### The effective hole mass, effective electron mass and formation energy of crystals that contain phosphorus

For 7 crystals that contain phosphorus I calculated the effective hole mass, effective electron mass and formation energy with mBEEF, running the calculations in VASP 6.6.1. The results are in the table that follows. I did not calculate the mean atomic mass. It comes directly from the chemical formula.

```
crystal       structure  mean atomic mass (u)  hole mass (mₑ)  electron mass (mₑ)  formation energy (eV/atom)
ZnGeSbP      I2_12_12_1                 72.69            0.11               0.051                      -0.069
Cd2SiSnP4           I-4                 61.94            0.36               0.144                      -0.191
Al2GaSbP2          Imm2                 51.23            0.25               0.209                      -0.477
Al2GaP2N           Imm2                 33.27            0.36               0.259                      -0.610
NaLi2P          Heusler                 16.96            0.42               0.326                      -0.685
InPF6               R-3                 32.47            3.88               0.773                      -2.625
ScPdP      half-Heusler                 60.78            0.22               0.818                      -1.101
```

The formation energy ranges from -2.625 eV/atom for InPF6 to -0.069 eV/atom for ZnGeSbP. On the whole, the formation energy is lower where the effective electron mass is larger, though not in every case. Compare ScPdP with InPF6. Although ScPdP has the larger effective electron mass, 0.818 mₑ against 0.773 mₑ, its formation energy of -1.101 eV/atom is higher than that of InPF6, -2.625 eV/atom. Not all of these crystals are known to be makeable, and calculations of this kind cannot settle that. Some exist only on paper.